## Crystals that contain calcium, calculated bulk modulus, shear modulus and formation energy

Calculations with PBEsol in the unnamed plane-wave code gave bulk modulus, shear modulus and formation energy for 18 crystals that contain calcium, as tabulated below.

| crystal | bulk modulus (GPa) | shear modulus (GPa) | formation energy (eV/atom) |
|---|---|---|---|
| BaCaW2O8 (I-4) | 69 | 26.49 | -2.668 |
| Ca6SiSnN2 (Fm-3m) | 60 | 39.62 | -0.790 |
| CaNiCl3 (cubic perovskite) | 61 | 15.08 | -1.263 |
| CaLiGa (P-6m2) | 28 | 13.50 | -0.259 |
| Ca2LiReO6 (Fm-3m) | 111 | 59.57 | -2.339 |
| Ca2Mg4TeS5 (C2/m) | 65 | 41.74 | -1.580 |
| Ca3SnSe4 (Pmmm) | 52 | 31.25 | -1.626 |
| BaCaHf2O6 (P4/mmm) | 170 | 90.34 | -3.335 |
| SrCaSb (I4/mmm) | 34 | 25.71 | -0.955 |
| Ca5MgSe6 (Cm) | 36 | 5.38 | -1.630 |
| CaMgZn4As4 (P2/m) | 66 | 33.79 | -0.475 |
| CaSn3S4 (Pm-3m) | 62 | 32.06 | -0.914 |
| Ca4In4Sb3As (R3m) | 40 | 24.24 | -0.571 |
| Ca3MgSe4 (Imm2) | 42 | 11.54 | -1.698 |
| CaTi2PbO6 (P4mm) | 97 | 49.46 | -2.789 |
| BaCa3Sb2O (I4mm) | 41 | 26.15 | -1.684 |
| SrCaO2 (P4/mmm) | 103 | 67.34 | -2.877 |
| Ca2MgO3 (P-3m1) | 125 | 80.79 | -2.886 |

At the top of the bulk modulus range is BaCaHf2O6 with 170 GPa. At the bottom is CaLiGa with 28 GPa. Crystals with a higher shear modulus mostly have a higher bulk modulus as well. Ca6SiSnN2 and BaCaW2O8 do not fit this pattern. Shear modulus is higher for Ca6SiSnN2 (39.62 GPa against 26.49 GPa), while its bulk modulus is lower (60 GPa against 69 GPa).